**Computed ionisation energy, band gap, electron affinity and mean nearest-neighbour distance for films that contain chlorine**

Calculated values of ionisation energy, band gap, electron affinity and mean nearest-neighbour distance for 13 films that contain chlorine are collected in the table. The calculations used LDA in GPAW.

\begin{tabular}{lrrrrrr}
\hline
crystal & crystal structure & film & ionisation energy (eV) & band gap (eV) & electron affinity (eV) & mean nearest-neighbour distance (Å) \\
\hline
CsLiGeCl6(111) & – & 11 Å, Li at the surface & 7.82 & 1.74 & 6.1 & 2.426 \\
CsAgGeCl6(111) & – & 11 Å, Ag at the surface & 7.39 & 1.39 & 6.0 & 2.434 \\
KAuCl4(100) & I4/mcm & 10.6 Å & 7.12 & 1.42 & 5.7 & 2.415 \\
Li2LuCl5(100) & I4/m & 4.0 Å & 6.91 & 1.86 & 5.1 & 2.357 \\
Cs2GeCl6(111) & Fm-3m & 17.1 Å & 6.68 & 1.99 & 4.7 & 2.557 \\
Cs2SnCl6(111) & Fm-3m & 11.5 Å & 6.96 & 2.59 & 4.4 & 2.666 \\
TiBrCl(101) & P4/nmm & 10.8 Å & 4.32 & 0.27 & 4.0 & 2.596 \\
CsICl2(11-20) & R-3m & 15.0 Å & 5.86 & 1.94 & 3.9 & 2.765 \\
Cs2TeCl6(111) & Fm-3m & 5.8 Å & 6.10 & 2.52 & 3.6 & 2.731 \\
Ba2PCl(11-20) & R-3m & 11.4 Å & 3.20 & 0.65 & 2.6 & 3.068 \\
LiCl(110) & rock salt & 5.4 Å & 6.47 & 4.51 & 2.0 & 2.430 \\
RbKCl2(110) & P4/mmm & 12.5 Å & 6.26 & 4.83 & 1.4 & 3.065 \\
CsCl(110) & CsCl type & 8.4 Å & 5.63 & 4.42 & 1.2 & 3.412 \\
\hline
\end{tabular}

On the whole, the crystals with a higher ionisation energy are also those with a larger electron affinity, with some exceptions. Against the trend, the electron affinity of LiCl(110) (2.0 eV) is smaller than that of TiBrCl(101) (4.0 eV), even though the ionisation energy of LiCl(110) is higher, 6.47 eV against 4.32 eV.